Crystals of space group I-4 that contain oxygen: effective electron mass, effective hole mass and minimum direct gap

Using GPAW with PBE, we obtained the effective electron mass, effective hole mass and minimum direct gap of 6 crystals of space group I-4 that contain oxygen, listed in the table below. Structures used here come from earlier relaxations with PBEsol. No calculation was needed for the mean atomic mass, which follows from the formula.

| crystal | electron mass (mₑ) | hole mass (mₑ) | mean atomic mass (u) | minimum direct gap (eV) |
|---|---|---|---|---|
| ZrHfSi2O8 | 8.049 | 1.476 | 37.82 | 4.6 |
| BaW2PbO8 | 1.175 | 2.739 | 70.02 | 3.8 |
| ZrHf2TiO8 | 2.974 | 1.625 | 52.01 | 3.6 |
| Zr2HfTiO8 | 2.808 | 1.620 | 44.73 | 3.5 |
| Zn4SiGeO8 | 0.297 | 2.802 | 35.02 | 2.5 |
| MgCd4O5 | 0.088 | 0.271 | 55.39 | 0.3 |

The effective electron mass and the minimum direct gap tend to move together. Where the effective electron mass is larger, the minimum direct gap is mostly larger too. Compare ZrHf2TiO8 and BaW2PbO8: the effective electron mass is 2.974 mₑ for ZrHf2TiO8 and 1.175 mₑ for BaW2PbO8, while the minimum direct gap is 3.6 eV and 3.8 eV. Against the tendency, the minimum direct gap of ZrHf2TiO8 is smaller. The mean minimum direct gap is 3.9 eV for the 3 crystals that contain zirconium and 2.2 eV for the remaining ones. No crystal in the table exceeds the minimum direct gap of ZrHfSi2O8, and none falls below that of MgCd4O5.